Calculated surface energy and work function of films with (010) faces

The surface energy and work function of 7 films with (010) faces are shown below. They were computed with VASP at the PBEsol level.

| crystal | crystal structure | film | surface energy (J/m²) | work function (eV) |
|---|---|---|---|---|
| ZrHfCN(010) | P2_1/m | 8.1 Å | 3.33 | 3.221 |
| Zr2HfTiN2(010) | Amm2 | 15.2 Å | 2.44 | 3.381 |
| Mg2Cu(010) | Fddd | 8.9 Å | 1.09 | 3.756 |
| TaNbP2(010) | Pc | 9.4 Å | 2.62 | 4.025 |
| GaIn2Sb2As(010) | Imm2 | 11.4 Å | 0.36 | 4.208 |
| Al3Ni(010) | P2_1/m | 4.3 Å | 1.45 | 4.464 |
| Al6SbAsP4(010) | Cm | 6.0 Å | 1.00 | 5.067 |

The surface energy and the work function tend to move in opposite directions. A higher surface energy usually goes with a smaller work function. TaNbP2(010) goes against this tendency when set beside Zr2HfTiN2(010). Its surface energy is higher (2.62 J/m² against 2.44 J/m²). Its work function is larger (4.025 eV against 3.381 eV). The lowest surface energy is found for GaIn2Sb2As(010), with 0.36 J/m². The highest is found for ZrHfCN(010), with 3.33 J/m².